Computed mean nearest-neighbour distance and band gap for crystals of space group P-31m

The table lists the calculated mean nearest-neighbour distance and band gap of 7 crystals of space group P-31m. All values were obtained with PBEsol in CP2K 2026.2.

| crystal | mean nearest-neighbour distance (Å) | band gap (eV) |
|---|---|---|
| Ta2N | 2.13 | 0.0 |
| Zr10Ge7 | 2.74 | 0.0 |
| Zr10Sn7 | 2.91 | 0.0 |
| Zr10Pb7 | 2.95 | 0.0 |
| Ag2SnF6 | 2.12 | 0.6 |
| CdP2O6 | 1.78 | 4.0 |
| Li2SnF6 | 2.02 | 4.7 |

With 2.95 Å, Zr10Pb7 has the largest mean nearest-neighbour distance of all crystals in the table, whereas the mean nearest-neighbour distance of CdP2O6 is smallest, at 1.78 Å. In general, a larger band gap is accompanied by a smaller mean nearest-neighbour distance. One deviation from the trend is found when Li2SnF6 is compared with CdP2O6: with a larger band gap (4.7 eV against 4.0 eV), Li2SnF6 nevertheless has a mean nearest-neighbour distance that is larger (2.02 Å against 1.78 Å). With PBEsol, band gaps are generally underestimated relative to measured values.